This table holds calculated values, not measured ones: the formation energy and volume per atom of 13 crystals of four elements, obtained with LDA in SIESTA 5.4.2. I did not calculate the mean atomic mass. It comes directly from the chemical formula. I should add that such calculations leave open whether each of these crystals can be made. Some of them exist only on paper.

| crystal | structure | formation energy (eV/atom) | mean atomic mass (u) | volume per atom (Å³) |
|---|---|---|---|---|
| HfNiIrSi2 | Cccm | -0.8586 | 97.11 | 13.9 |
| LiInBi8Te14 | P2/m | -0.2799 | 149.17 | 31.5 |
| NbW2MoS8 | P-6m2 | -1.1802 | 67.75 | 17.2 |
| MnZnCdSe3 | Imm2 | -0.3537 | 78.27 | 24.6 |
| Li2PbAsP | P4mm | -0.1145 | 65.40 | 20.6 |
| Al4CoNi2Ag | P4/mmm | -0.5009 | 49.01 | 12.2 |
| TaW3Te3Se5 | Pm | -0.3668 | 125.84 | 21.7 |
| NbVIr2O8 | Imm2 | -2.1328 | 54.69 | 10.5 |
| YSc2InN4 | P4/mmm | -1.8393 | 43.71 | 12.2 |
| BiSbTeSe2 | P2/m | -0.2632 | 123.26 | 28.8 |
| MnHgTeSe | P3m1 | 0.0804 | 115.52 | 27.7 |
| Mg6Te3SeS2 | P-62m | -1.1228 | 55.98 | 21.9 |
| SrZrAl2O6 | I-42m | -3.5628 | 32.88 | 9.8 |

The volume per atom ranges from 9.8 Å³ for SrZrAl2O6 to 31.5 Å³ for LiInBi8Te14. Crystals with a higher mean atomic mass mostly have a larger volume per atom as well. The tendency does not hold for HfNiIrSi2 and Mg6Te3SeS2. The mean atomic mass of HfNiIrSi2 is 97.11 u and that of Mg6Te3SeS2 is 55.98 u, but the volume per atom of HfNiIrSi2, 13.9 Å³, is smaller than the 21.9 Å³ of Mg6Te3SeS2.